**Results for crystals that contain sodium: band gaps**

The table lists band gaps for 14 crystals that contain sodium, calculated with r2SCAN in GPAW. Only the mean atomic mass is not a calculated quantity, as it is set by the formula.

<table>
<tr><th>crystal</th><th>band gap (eV)</th><th>mean atomic mass (u)</th></tr>
<tr><td>NaSbTeSe (P2/m)</td><td>0.74</td><td>88</td></tr>
<tr><td>Na3SbTe4 (Cmmm)</td><td>0.00</td><td>88</td></tr>
<tr><td>NaTlCl3 (Fm-3m)</td><td>1.06</td><td>67</td></tr>
<tr><td>NaLiY2Se4 (Cm)</td><td>1.79</td><td>65</td></tr>
<tr><td>NaLaHf2O6 (I-42m)</td><td>4.56</td><td>61</td></tr>
<tr><td>NaSr2SiCl (P4mm)</td><td>0.00</td><td>52</td></tr>
<tr><td>Na4OsSN2 (P4/mmm)</td><td>0.00</td><td>43</td></tr>
<tr><td>NaLiY2S4 (C2/m)</td><td>2.60</td><td>42</td></tr>
<tr><td>Na2CaYCuS4 (P-42m)</td><td>1.85</td><td>41</td></tr>
<tr><td>Na2SeO4 (Cmcm)</td><td>4.27</td><td>27</td></tr>
<tr><td>Na2SeO4 (Fddd)</td><td>4.33</td><td>27</td></tr>
<tr><td>NaPC (Pmmn)</td><td>2.39</td><td>22</td></tr>
<tr><td>NaAlF4 (Cmcm)</td><td>7.77</td><td>21</td></tr>
<tr><td>Na2SO4 (Fddd)</td><td>6.02</td><td>20</td></tr>
</table>

- Where the band gap is larger, the mean atomic mass is usually lower.
- This does not hold for NaLaHf2O6 and Na2CaYCuS4. Although NaLaHf2O6 has the larger band gap (4.56 eV against 1.85 eV), its mean atomic mass of 61 u is higher than the 41 u of Na2CaYCuS4.
- NaTlCl3 is another exception: its band gap is larger than that of NaSr2SiCl (1.06 eV against 0.00 eV), yet its mean atomic mass is higher (67 u against 52 u).
- The 4 crystals that contain oxygen have a mean band gap of 4.79 eV, the others one of 1.82 eV.